Calculated transverse speed of sound, mean nearest-neighbour distance and Poisson's ratio for crystals of space group Cm

The table lists the transverse speed of sound, mean nearest-neighbour distance and Poisson's ratio of 9 crystals of space group Cm. We calculate all values with PBEsol in the unnamed code.

```json
[
  {"crystal": "ZnAg2SnSe3S", "transverse speed of sound (km/s)": 1.7, "mean nearest-neighbour distance (Å)": 2.434, "Poisson's ratio": 0.370},
  {"crystal": "ZnHg3Te2S2", "transverse speed of sound (km/s)": 1.5, "mean nearest-neighbour distance (Å)": 2.528, "Poisson's ratio": 0.354},
  {"crystal": "Mg2ZrTi3O10", "transverse speed of sound (km/s)": 4.2, "mean nearest-neighbour distance (Å)": 1.914, "Poisson's ratio": 0.317},
  {"crystal": "ScAlInBP4", "transverse speed of sound (km/s)": 3.1, "mean nearest-neighbour distance (Å)": 2.209, "Poisson's ratio": 0.304},
  {"crystal": "AlGa2Cd3Sb3Te3", "transverse speed of sound (km/s)": 2.0, "mean nearest-neighbour distance (Å)": 2.690, "Poisson's ratio": 0.300},
  {"crystal": "AlGaInP3", "transverse speed of sound (km/s)": 3.3, "mean nearest-neighbour distance (Å)": 2.386, "Poisson's ratio": 0.272},
  {"crystal": "Si7Ge4C", "transverse speed of sound (km/s)": 3.9, "mean nearest-neighbour distance (Å)": 2.228, "Poisson's ratio": 0.243},
  {"crystal": "Ga6SbAsP4", "transverse speed of sound (km/s)": 3.1, "mean nearest-neighbour distance (Å)": 2.382, "Poisson's ratio": 0.243},
  {"crystal": "Ga3InTe2S4", "transverse speed of sound (km/s)": 1.9, "mean nearest-neighbour distance (Å)": 2.370, "Poisson's ratio": 0.223}
]
```

The mean nearest-neighbour distance and the transverse speed of sound mostly move in opposite directions: a larger mean nearest-neighbour distance usually comes with a lower transverse speed of sound. Compared with ZnAg2SnSe3S, AlGa2Cd3Sb3Te3 goes against the trend. It has a larger mean nearest-neighbour distance, 2.690 Å instead of 2.434 Å, and still its transverse speed of sound of 2.0 km/s is higher than the 1.7 km/s of ZnAg2SnSe3S. With a mean nearest-neighbour distance of 2.386 Å for AlGaInP3 and 2.370 Å for Ga3InTe2S4, the two crystals are almost equal in this respect, yet the transverse speed of sound is 3.3 km/s for AlGaInP3 and 1.9 km/s for Ga3InTe2S4.